Calculated band gaps for crystals of space group Pbam

For this table we calculated the band gaps of 10 crystals of space group Pbam, using LDA as implemented in SIESTA 5.4.2. Structure relaxation was done in an earlier step, using r2SCAN. The mean atomic mass column needs no calculation of its own, since the formula fixes it. Keep in mind that LDA tends to give band gaps below the measured values.

| crystal | band gap (eV) | mean atomic mass (u) |
|---|---|---|
| Ti3Rh5 | 0.000 | 82.27 |
| Ba2PbO4 | 1.116 | 77.98 |
| Sr2PbO4 | 1.441 | 63.78 |
| Ca2Ir2O5 | 0.000 | 60.51 |
| Ca2PbO4 | 1.520 | 50.19 |
| Nb2O5 | 2.445 | 37.97 |
| Zn2SiO4 | 2.595 | 31.83 |
| Ca2Co2O5 | 0.000 | 30.89 |
| Ca2Mn2O5 | 0.000 | 30.00 |
| Ca2Cr2O5 | 0.000 | 29.35 |

The band gap decreases step by step through Ca2PbO4 1.520 eV, Sr2PbO4 1.441 eV, Ba2PbO4 1.116 eV, a series in which only one element changes, down a single group. In this table, mean atomic mass and band gap do not appear to be related in any clear way. Grouping the rows helps here: the crystals that contain calcium, 5 in all, have a mean band gap of 0.304 eV, and the others have a mean of 1.519 eV.